Here I have collected band gap, density and formation energy for 11 crystals of space group P-3m1. All values were calculated with RPBE, using VASP 6.6.1.

| crystal | band gap (eV) | density (g/cm³) | formation energy (eV/atom) |
|---|---|---|---|
| HfSiO4 | 3.96 | 3.25 | -2.8288 |
| ZrSiO4 | 4.01 | 2.18 | -2.7790 |
| TiSiO4 | 3.16 | 1.85 | -2.7466 |
| SnSiO4 | 1.72 | 2.58 | -1.7483 |
| SiCO4 | 1.41 | 2.03 | -1.2722 |
| BaMg2P2 | 1.23 | 3.15 | -0.9230 |
| BaMg2Sb2 | 0.94 | 4.18 | -0.7686 |
| Nb4Al2CN | 0.00 | 6.36 | -0.5693 |
| Nb4Si2CN | 0.00 | 6.63 | -0.5688 |
| Nb4Ru2CN | 0.00 | 8.75 | -0.3649 |
| Al2Ni | 0.00 | 4.40 | -0.3086 |

Of all entries, Al2Ni shows the highest formation energy (-0.3086 eV/atom) and HfSiO4 the lowest (-2.8288 eV/atom). On the whole, the formation energy falls as the band gap rises: where the band gap is larger, the formation energy is mostly lower. Compare ZrSiO4 and HfSiO4: band gap 4.01 eV and 3.96 eV, formation energy -2.7790 eV/atom and -2.8288 eV/atom. Here the crystal with the larger band gap has the higher formation energy, against the trend. The 5 crystals that contain oxygen have a mean formation energy of -2.2750 eV/atom, the others one of -0.5839 eV/atom. For TiSiO4 -2.7466 eV/atom, ZrSiO4 -2.7790 eV/atom, HfSiO4 -2.8288 eV/atom, only one element changes, moving down a group, and the formation energy falls throughout. With RPBE, calculated band gaps tend to come out smaller than the measured values.